Calculated distance to the site's neighbours, substitution energy and change in volume per atom for 7 point defects in crystals that contain gallium. Method PBEsol, program unnamed.

| crystal | crystal structure | defect | mean distance to neighbours (Å) | substitution energy (eV) | change in volume (%) |
|---|---|---|---|---|---|
| YScGaN3 | P3m1 | Pb-doped, cell of 24 atoms | 2.37 | 6.9 | 3.2 |
| YSc2Ga2N5 | R-3m | Cd-doped, cell of 30 atoms | 2.33 | 2.5 | 2.2 |
| Ga6PN5 | Cm | Se-doped, cell of 24 atoms | 2.40 | 2.1 | 6.7 |
| Al2Ga4As5N | Pm | Hg-doped, cell of 24 atoms | 2.54 | 1.5 | 1.3 |
| AlGa2In2As5 | R3m | Hg-doped, cell of 30 atoms | 2.58 | 1.0 | −0.5 |
| GaCuTe2 | I-42d | Zn-doped, +2% biaxial strain in the (001) plane, cell of 32 atoms | 2.65 | 0.2 | 1.3 |
| Ba5Ga5Sn | P-6m2 | Pb-doped, cell of 44 atoms | 3.49 | 0.2 | 0.2 |

Range of change in volume per atom: from −0.5 % for Hg-doped AlGa2In2As5 to 6.7 % for Se-doped Ga6PN5. Where the substitution energy is higher, the change in volume per atom is mostly larger too. Exception: Hg-doped AlGa2In2As5 has the higher substitution energy (1.0 eV vs 0.2 eV for Zn-doped GaCuTe2), but its change in volume per atom is smaller (−0.5 % vs 1.3 %). Mean change in volume per atom: 3.4 % for the 4 crystals that contain nitrogen, 0.3 % for the others. Energies are for neutral defects, with atoms taken from or returned to the pure elements.